Mean nearest-neighbour distance, density and formation energy in crystals of space group I4mm, calculated values

Below are 12 crystals of space group I4mm. For each, the table gives mean nearest-neighbour distance, density and formation energy as calculated with PET-OMAD-S in UPET 0.3.1.

```
crystal     mean nearest-neighbour distance (Å)  density (g/cm³)  formation energy (eV/atom)
In6BAs2P5                                  2.48             5.83                        0.10
Ti2NbCN2                                   2.10             6.36                       -1.43
ZnPb2TeS2                                  2.70             6.77                       -0.28
BaPtSi3                                    2.63             7.19                       -0.69
CdSnPbSe3                                  2.81             7.24                       -0.47
Zr2NbCN2                                   2.23             7.51                       -1.42
ZrW3Si7Ge                                  2.63             8.90                       -0.38
InCuAg                                     2.74             9.63                        0.04
ZrHf2Nb2N5                                 2.21            10.52                       -1.65
Hf2NbCN2                                   2.22            11.94                       -1.44
Pt4SiGe3                                   2.50            13.80                       -0.47
Pt6BiSb                                    2.78            18.33                       -0.11
```

For mean nearest-neighbour distance, the top value is 2.81 Å, for CdSnPbSe3. The bottom value is 2.10 Å, for Ti2NbCN2. There is a tendency here. Crystals with a larger mean nearest-neighbour distance usually have a higher formation energy. CdSnPbSe3 goes against this: its mean nearest-neighbour distance is larger than that of In6BAs2P5 (2.81 Å against 2.48 Å), yet its formation energy is lower (-0.47 eV/atom against 0.10 eV/atom). For Ti2NbCN2 2.10 Å, Zr2NbCN2 2.23 Å, Hf2NbCN2 2.22 Å, only one element differs, going down its group. The mean nearest-neighbour distance is not monotonic along the series. The calculations say nothing about whether all these crystals can be made. Several are hypothetical.